Films with (001) faces: mean nearest-neighbour distance and net spin moment per atom

Logged here are 12 films with (001) faces with their mean nearest-neighbour distance and net spin moment per atom, computed at the PBE level using the unnamed code.

| crystal | crystal structure | film | mean nearest-neighbour distance (Å) | net moment per atom (μB) |
|---|---|---|---|---|
| Fe(001) | fcc | 7.0 Å | 2.4627 | 2.55 |
| Mn2Fe5Ni7(001) | – | 9 Å, Mn at the surface | 2.4633 | 1.87 |
| Fe5Ni7Cu2(001) | – | 9 Å, Cu at the surface | 2.4512 | 1.31 |
| AlCoRu(001) | – | 8 Å, Ru at the surface | 2.4882 | 0.95 |
| MnMoO4(001) | P2/c | 5.0 Å | 1.8127 | 0.83 |
| Fe2TeO6(001) | P4_2/mnm | 13.4 Å | 1.9003 | 0.81 |
| HfFe2Ni2As2(001) | – | 8 Å, Fe at the surface | 2.4469 | 0.81 |
| Ni(001) | fcc | 5.3 Å | 2.4503 | 0.72 |
| FeSb2(001) | – | 8 Å, Fe at the surface | 2.5227 | 0.55 |
| VO2(001) | C2/m | 18.5 Å | 1.8098 | 0.33 |
| Ni2Cu3Au(001) | – | 13 Å, Ni at the surface | 2.5550 | 0.18 |
| Al6Co2Cu4Pt3(001) | – | 13 Å, Co at the surface | 2.4869 | 0.12 |

In this table there is no clear relation between net spin moment per atom and mean nearest-neighbour distance. The mean nearest-neighbour distance is largest for Ni2Cu3Au(001) (2.5550 Å) and smallest for VO2(001) (1.8098 Å).